**A table of crystals with the half-Heusler structure with their net spin moment per atom and Fermi velocity**

The following table gives the calculated net spin moment per atom and Fermi velocity for each of 8 crystals with the half-Heusler structure. All values were obtained with PBEsol in VASP.

```
crystal  net moment per atom (μB)  mean Fermi velocity (×10⁵ m/s)
CeCuBi                      0.063                           0.996
CePtBi                      0.321                           0.567
LiCeBi                      0.421                           1.005
AlCoPt                      0.589                           2.224
TmNiAs                      0.594                           0.559
HfTiSi                      0.968                           2.811
MnInCo                      1.473                           2.220
LiTbSn                      1.985                           0.239
```

For these crystals, knowing the Fermi velocity tells us little about the net spin moment per atom. With Fermi velocities of 2.224 ×10⁵ m/s and 2.220 ×10⁵ m/s, AlCoPt and MnInCo are almost alike in this respect, yet the net spin moment per atom is 0.589 μB for the one and 1.473 μB for the other. For the 3 crystals that contain cerium, the mean net spin moment per atom amounts to 0.268 μB, compared with 1.122 μB for the remainder of the table.